Below are minimum direct gap and effective hole mass of 10 crystals that contain oxygen. All values come from r2SCAN calculations in VASP 6.6.1.

| crystal | structure | minimum direct gap (eV) | hole mass (mₑ) |
|---|---|---|---|
| HfSi3O8 | C2/m | 4.1 | 1.526 |
| Sc2O3 | Pna2_1 | 4.8 | 2.475 |
| AlCdNO | Pmc2_1 | 1.9 | 1.069 |
| LaYSc2O6 | P-3m1 | 3.7 | 1.645 |
| ScInSiGeO7 | P1 | 4.0 | 2.156 |
| Hf2SnPbO6 | Amm2 | 2.8 | 0.602 |
| RbZn2BO3F2 | R32 | 4.5 | 2.030 |
| HfTiSn2O6 | Fm-3m | 2.2 | 0.392 |
| ZrHfTiO6 | P3m1 | 2.4 | 0.712 |
| Zr7As4O8 | P-1 | 0.8 | 0.755 |

The minimum direct gap and the effective hole mass largely follow each other: a larger minimum direct gap usually comes with a larger effective hole mass. Against this tendency, Hf2SnPbO6 has a larger minimum direct gap than AlCdNO (2.8 eV against 1.9 eV) and still a smaller effective hole mass (0.602 mₑ against 1.069 mₑ).

The tendency also fails for HfTiSn2O6 and Zr7As4O8. With minimum direct gap values of 2.2 eV and 0.8 eV, HfTiSn2O6 has the larger minimum direct gap, yet its effective hole mass, 0.392 mₑ, is smaller than that of Zr7As4O8, 0.755 mₑ. The largest effective hole mass is found for Sc2O3 and the smallest effective hole mass for HfTiSn2O6, at 2.475 mₑ and 0.392 mₑ.